### Computed lattice parameter a and band gap for crystals of space group Pmm2 that contain sulfur

Calculated with PBE in SIESTA 5.4.2, the lattice parameter a and band gap of 9 crystals of space group Pmm2 that contain sulfur are summarized in the following table.

| crystal | a (Å) | band gap (eV) |
|---|---|---|
| CsGaSO | 3.448 | 0.0 |
| CsScSO | 3.589 | 1.3 |
| ZnPbSeS | 4.161 | 0.7 |
| CsYSO | 3.792 | 1.5 |
| CsInSO | 3.677 | 0.2 |
| MgZnSeS | 4.059 | 2.0 |
| CaS3 | 4.255 | 0.0 |
| CsAlSO | 3.360 | 0.2 |
| ZnCdSeS | 4.097 | 1.0 |

Among the crystals listed, the largest lattice parameter a is found for CaS3, at 4.255 Å, while CsAlSO has the smallest, at 3.360 Å. For these crystals, knowing the lattice parameter a gives little indication of the band gap. A mean lattice parameter a of 3.573 Å is found for the 5 crystals that contain oxygen, and one of 4.143 Å for all others. Down the group, the lattice parameter a increases monotonically (CsAlSO 3.360 Å, CsGaSO 3.448 Å, CsInSO 3.677 Å).